For 9 crystals that contain gallium we have calculated the band gaps with LDA, using GPAW, and the results are collected in the following table. All crystal structures were first relaxed with a different method, namely PBE, and then used in these calculations. One column stands apart: the mean atomic mass is fixed by the formula and is not a result of the calculations.

| crystal | mean atomic mass (u) | band gap (eV) |
|---|---|---|
| Ga3SbAsP (P3m1) | 72.80 | 0.000 |
| GaInN2 (Cm) | 53.14 | 0.358 |
| GaInCu2Pd2 (P-6m2) | 87.41 | 0.000 |
| Ga3In3SbP5 (Pm) | 69.19 | 0.000 |
| Ga3InN4 (Pm) | 47.50 | 0.884 |
| Ga3InN4 (Amm2) | 47.50 | 0.709 |
| AlGaNi2 (P4/mmm) | 53.52 | 0.000 |
| YAl4Ga2InO12 (R3) | 32.15 | 2.719 |
| Ga2AsP (P2_1/m) | 61.34 | 0.370 |

The band gap tends to run against the mean atomic mass. Crystals whose mean atomic mass is higher mostly show a smaller band gap, though not in every case. One departure from the rule is found in Ga2AsP, whose mean atomic mass of 61.34 u is higher than the 53.14 u of GaInN2, while its band gap of 0.370 eV is larger than the 0.358 eV of GaInN2.